For 11 crystals of space group R-3m, the formation energy, volume per atom and density are given in the following table. The values were obtained from calculations with PBE in VASP. The mean atomic mass in the table is not a result of the calculations. It follows directly from the formula.

| crystal | formation energy (eV/atom) | mean atomic mass (u) | volume per atom (Å³) | density (g/cm³) |
|---|---|---|---|---|
| FeCoSi4 | -0.367 | 37.9 | 12.927 | 4.9 |
| Ge5Se3S2 | -0.204 | 66.4 | 21.620 | 5.1 |
| Ga4C3 | 0.501 | 45.0 | 12.723 | 5.9 |
| Co2Cu3O5 | -0.492 | 38.8 | 9.526 | 6.8 |
| ZrCdN2 | -0.692 | 57.9 | 13.149 | 7.3 |
| Zr5Hf2N7 | -1.761 | 65.1 | 12.003 | 9.0 |
| BaPb3 | -0.390 | 189.7 | 34.840 | 9.0 |
| Fe3SnPb | 0.140 | 98.7 | 17.111 | 9.6 |
| AlCu2Pt | -0.452 | 87.3 | 13.380 | 10.8 |
| BaAu4Sb2 | -0.359 | 167.0 | 25.414 | 10.9 |
| WMo | 0.389 | 139.9 | 16.430 | 14.1 |

The volume per atom ranges from 9.526 Å³ for Co2Cu3O5 to 34.840 Å³ for BaPb3. A larger volume per atom mostly goes with a higher mean atomic mass in this table, but not in every case. An exception to this tendency is formed by FeCoSi4 and Zr5Hf2N7. The volume per atom of FeCoSi4 is larger (12.927 Å³ against 12.003 Å³), yet its mean atomic mass (37.9 u) is lower than that of Zr5Hf2N7 (65.1 u).